This table gives the band gap and formation energy of 7 crystals of space group R3 that contain iodine. The values are results of calculations with PBE+D3(BJ) in VASP.

```
crystal   band gap (eV)  formation energy (eV/atom)
TiCrI6             0.00                      -0.923
InSbI6             1.39                      -0.741
AsPI6              1.87                      -0.446
BiSb3I12           2.02                      -0.698
Sc2I3Br3           2.04                      -1.770
ScSbI6             2.10                      -1.130
BiSbI6             2.13                      -0.728
```

The table gives no sign of a clear link between the formation energy and the band gap. The band gap spans a range from 0.00 eV for TiCrI6 to 2.13 eV for BiSbI6.